### Crystals that contain lanthanum: effective electron mass and band gap

All 12 crystals that contain lanthanum in the table were run with mBJ in VASP, and the columns give effective electron mass and band gap. All calculations start from structures already relaxed with PBEsol.

```
crystal	electron mass (mₑ)	band gap (eV)
RbLaSn2O6 (I-42m)	0.35	2.760
Li2LaBiS4 (C2/m)	0.58	2.361
LiLaTe2O8 (I-4)	0.79	4.303
LaSF (P4/nmm)	0.81	2.410
NaLaTi2O6 (P4/mmm)	0.88	3.075
KLaTi2O6 (Amm2)	0.88	2.914
LaY3Al4O12 (Im-3m)	1.06	4.158
LaY5Ta2O14 (C2/m)	1.96	4.617
LaScO3 (P-3m1)	1.96	4.033
LiLaMo2O8 (I-4)	2.60	4.115
LaScAl2O6 (Imm2)	4.48	4.776
LaScNb2O8 (I-4)	6.09	4.226
```

Of all entries, LaScNb2O8 shows the largest effective electron mass, 6.09 mₑ, and RbLaSn2O6 the smallest, 0.35 mₑ. Mostly, the crystals with a larger effective electron mass also show a larger band gap. Compare LaScO3 with LiLaTe2O8: LaScO3 has the larger effective electron mass, 1.96 mₑ against 0.79 mₑ, while its band gap of 4.033 eV is smaller than the 4.303 eV of LiLaTe2O8. One more exception concerns LaScNb2O8 and LaY5Ta2O14. The effective electron mass is 6.09 mₑ for LaScNb2O8 and 1.96 mₑ for LaY5Ta2O14, so the effective electron mass of LaScNb2O8 is larger. Even so, LaScNb2O8 ends up with a band gap of 4.226 eV, which is smaller than the 4.617 eV of LaY5Ta2O14.